# Mean nearest-neighbour distance and surface energy of films with (110) faces that contain phosphorus, computed values

All mean nearest-neighbour distance and surface energy values for the 7 films with (110) faces that contain phosphorus below were calculated in the chgnet package at the CHGNet 0.3.0 level.

```json
[
  {"crystal": "InP(110)", "crystal structure": "zinc blende", "film": "6.3 Å", "mean nearest-neighbour distance (Å)": 2.519, "surface energy (J/m²)": 0.22},
  {"crystal": "GaP(110)", "crystal structure": "zinc blende", "film": "5.8 Å", "mean nearest-neighbour distance (Å)": 2.343, "surface energy (J/m²)": 0.46},
  {"crystal": "RuP2(110)", "crystal structure": "Pnnm", "film": "7.7 Å", "mean nearest-neighbour distance (Å)": 2.270, "surface energy (J/m²)": 0.69},
  {"crystal": "WP2(110)", "crystal structure": "C2/m", "film": "5.8 Å", "mean nearest-neighbour distance (Å)": 2.292, "surface energy (J/m²)": 0.43},
  {"crystal": "MgGeP2(110)", "crystal structure": "I-42d", "film": "4.1 Å", "mean nearest-neighbour distance (Å)": 2.333, "surface energy (J/m²)": 0.48},
  {"crystal": "MnRhP4(110)", "crystal structure": "P2/m", "film": "4.8 Å", "mean nearest-neighbour distance (Å)": 2.240, "surface energy (J/m²)": 0.27},
  {"crystal": "AlP(110)", "crystal structure": "zinc blende", "film": "5.8 Å", "mean nearest-neighbour distance (Å)": 2.346, "surface energy (J/m²)": 0.58}
]
```

Among the entries, InP(110) has the largest mean nearest-neighbour distance at 2.519 Å, while MnRhP4(110) has the smallest, at 2.240 Å. The mean nearest-neighbour distance and the surface energy show no clear relation to each other in this table.